## Density of states near the Fermi level and lattice parameter a computed for crystals of space group P2_13 that contain germanium

7 crystals of space group P2_13 that contain germanium were calculated with PBE in VASP. The table gives their density of states near the Fermi level and lattice parameter a.

| crystal | DOS within 0.2 eV of the Fermi level (states/eV per atom) | a (Å) |
|---|---|---|
| PtGe | 0.3 | 5.123 |
| PdGe | 0.3 | 5.058 |
| WGe | 0.6 | 5.006 |
| MoGe | 0.8 | 5.000 |
| MnGe | 0.5 | 4.759 |
| NiGe | 0.4 | 4.734 |
| FeGe | 0.9 | 4.665 |

As a rule, the entries with larger lattice parameters a show lower densities of states near the Fermi level. WGe and NiGe go against this: WGe has the larger lattice parameter a (5.006 Å against 4.734 Å), yet its density of states near the Fermi level is higher, 0.6 states/eV per atom against 0.4 states/eV per atom.